The mean nearest-neighbour distance, band gap and bulk modulus in the following table were computed in VASP with LAK, for 7 crystals that contain zirconium.

```
crystal                    mean nearest-neighbour distance (Å)  band gap (eV)  bulk modulus (GPa)
SrZrO3 (cubic perovskite)                               2.2607           3.98              162.99
Zr3GeO8 (P-43m)                                         1.9814           4.47              228.16
PbZrO3 (cubic perovskite)                               2.2701           2.87              163.75
ZrSnO3 (cubic perovskite)                               2.2684           2.31              160.29
ZrN (rock salt)                                         2.3142           0.00              250.81
ZrO2 (fluorite)                                         2.2243           3.90              245.90
ZrGeO3 (cubic perovskite)                               2.2472           1.70              164.77
```

The bulk modulus ranges from 160.29 GPa for ZrSnO3 to 250.81 GPa for ZrN. Knowing the band gap of one of these crystals doesn't tell you much about its bulk modulus.